## Minimum direct gap and volume per atom of crystals of space group P3m1

For 12 crystals of space group P3m1, the minimum direct gap and volume per atom given below were calculated with RPBE+D3 using GPAW 26.7.0. Unlike the other quantities, the mean atomic mass is taken from the formula rather than calculated.

| crystal | minimum direct gap (eV) | mean atomic mass (u) | volume per atom (Å³) |
|---|---|---|---|
| Mg2PCl | 1.866 | 28.8 | 21.64 |
| Si2SnC3 | 1.686 | 35.2 | 12.74 |
| Mg2PBr | 1.934 | 39.9 | 22.96 |
| SiSnC2 | 2.171 | 42.7 | 13.31 |
| Na2CuBr2Cl | 1.535 | 50.8 | 23.43 |
| Mg2PI | 2.256 | 51.6 | 25.17 |
| SiPbP2 | 0.797 | 74.3 | 26.57 |
| Ga4TeSe2S | 0.681 | 74.6 | 26.09 |
| CuAg2Br2Cl | 0.230 | 79.1 | 21.88 |
| Ga4TeSe3 | 0.478 | 80.4 | 26.96 |
| GePbP2 | 0.275 | 85.4 | 28.19 |
| SnPbP2 | 0.728 | 97.0 | 31.91 |

In most cases the volume per atom is larger where the mean atomic mass is higher. CuAg2Br2Cl departs from this: its mean atomic mass is higher than that of Mg2PI (79.1 u against 51.6 u), yet its volume per atom is smaller (21.88 Å³ against 25.17 Å³). The volume per atom averages 17.54 Å³ among the 3 crystals that contain silicon and 25.36 Å³ among the rest. Among these crystals the volume per atom is largest for SnPbP2 (31.91 Å³) and smallest for Si2SnC3 (12.74 Å³). Along Mg2PCl 21.64 Å³, Mg2PBr 22.96 Å³, Mg2PI 25.17 Å³, with one element descending its group, the volume per atom grows at every step.